**Calculation record: density and mean nearest-neighbour distance of crystals that contain arsenic**

This table contains 12 crystals that contain arsenic. For each, the density and mean nearest-neighbour distance were calculated with MS2 in VASP 6.6.1.

```
crystal,density (g/cm³),mean nearest-neighbour distance (Å)
Ca6As3BrCl2 (P31m),2.770,2.8488
ScAs (zinc blende),3.485,2.6472
InAs (wurtzite),5.567,2.6380
In3SbAsP (Cm),5.392,2.6176
GaInSbAs (Pmm2),5.594,2.5779
RuAs2 (Pnnm),8.404,2.4445
NiAs (NiAs type),8.079,2.4081
Ga2AsP (R3m),4.801,2.3781
As2SeO2 (I4/mmm),6.200,2.2832
GaBSbAs (P3m1),5.949,2.2489
GaBAs2 (P-4m2),5.381,2.2087
KAs4BrO6 (P6/mmm),3.905,2.0731
```

Ordering the crystals by mean nearest-neighbour distance gives no recognisable order in the density. The density is highest for RuAs2, at 8.404 g/cm³, and lowest for Ca6As3BrCl2, at 2.770 g/cm³. Calculations of this kind do not show whether all of these crystals can be made. Some exist only on paper.